## Table of formation energies for crystals of space group I4mm

We calculated the formation energies of 10 crystals of space group I4mm with PBE, using CP2K. The table collects the results. The column with the mean atomic mass needs no calculation. The formula fixes it.

```
crystal,formation energy (eV/atom),mean atomic mass (u)
BaCdPbO4,-1.26,74
TaVS5,-0.47,56
TaVO5,-2.42,45
Zr3Hf3SiN7,-1.51,67
Zr2NbCN2,-1.32,53
Ca3TaBiO7,-2.37,52
BaSrRhO4,-1.93,56
TaVSe5,-0.23,90
InAuSn,-0.03,144
Ca3NbBiO7,-2.26,45
```

Crystals with a higher formation energy mostly have a higher mean atomic mass too. Zr3Hf3SiN7 and TaVS5 are one counterexample. The formation energy of TaVS5 (−0.47 eV/atom) is higher than that of Zr3Hf3SiN7 (−1.51 eV/atom), but the mean atomic mass of TaVS5 (56 u) is lower than that of Zr3Hf3SiN7 (67 u). These results say nothing about whether every crystal here can actually be made. Some exist only on paper.